Consider the 6 point defects in crystals that contain calcium in the table below, whose gap between filled and empty levels and maximum atomic spin moment have been obtained from HSEsol calculations run in VASP. Before these calculations, the structures were relaxed with r2SCAN, a different method.

| crystal | crystal structure | defect | gap between filled and empty levels (eV) | max. spin moment of an atom (μB) |
|---|---|---|---|---|
| Ca2Mg4Bi3As | P3m1 | Bi vacancy (site 3 of 3), cell of 29 atoms | 0.0 | 0.03 |
| CaMg3H8 | Immm | H vacancy (next to 1 Ca, 1 H and 2 Mg), cell of 23 atoms | 0.7 | 0.14 |
| SrCaTi2O6 | I-42m | Bi-doped, cell of 40 atoms | 0.0 | 0.14 |
| CaSO4 | Cmcm | Ca vacancy, cell of 47 atoms | 0.1 | 0.26 |
| Ca2NbBiO6 | Amm2 | W-doped, cell of 40 atoms | 1.9 | 0.69 |
| CaCrF4 | I4/mcm | F vacancy, cell of 23 atoms | 1.9 | 4.08 |

The gap between filled and empty levels and the maximum atomic spin moment tend to rise together: where the gap between filled and empty levels is larger, the maximum atomic spin moment is usually larger too. One exception is the H vacancy in CaMg3H8 compared with the Ca vacancy in CaSO4. Its gap between filled and empty levels of 0.7 eV exceeds the 0.1 eV of the Ca vacancy in CaSO4, while its maximum atomic spin moment of 0.14 μB is smaller than the 0.26 μB of the Ca vacancy in CaSO4. The maximum atomic spin moment is largest for the F vacancy in CaCrF4, at 4.08 μB, and smallest for the Bi vacancy in Ca2Mg4Bi3As, at 0.03 μB.